These are calculated values, not measured ones: density and mean nearest-neighbour distance for 17 crystals of space group P4/mmm, computed with MEAM using LAMMPS. The calculations do not produce the mean atomic mass. It is taken from the formula.

\begin{tabular}{lrrr}
\hline
crystal & density (g/cm³) & mean atomic mass (u) & mean nearest-neighbour distance (Å) \\
\hline
FeCo6Ni7 & 8.697 & 59 & 2.447 \\
Fe2CoNi & 8.237 & 57 & 2.462 \\
Fe13Co3 & 8.043 & 56 & 2.470 \\
Fe13Ni3 & 8.013 & 56 & 2.470 \\
MnFe3Co2 & 8.014 & 57 & 2.475 \\
Mn3Fe2Ni5 & 8.100 & 57 & 2.476 \\
MnFe3 & 7.784 & 56 & 2.489 \\
FeCoNi6 & 8.721 & 58 & 2.494 \\
MnNi3 & 8.487 & 58 & 2.496 \\
CoNi & 8.867 & 59 & 2.497 \\
MnFe2CoNi8 & 8.557 & 58 & 2.506 \\
Mn2FeNi9 & 8.519 & 58 & 2.511 \\
MnFe2Ni2 & 8.086 & 57 & 2.513 \\
CoCu & 8.729 & 61 & 2.534 \\
MnNi & 8.067 & 57 & 2.546 \\
FePd & 9.870 & 81 & 2.662 \\
LiMg & 1.312 & 16 & 2.950 \\
\hline
\end{tabular}

LiMg has the largest mean nearest-neighbour distance in the table at 2.950 Å, and FeCo6Ni7 the smallest mean nearest-neighbour distance at 2.447 Å. The mean atomic mass does not follow the mean nearest-neighbour distance in any clear way across these crystals.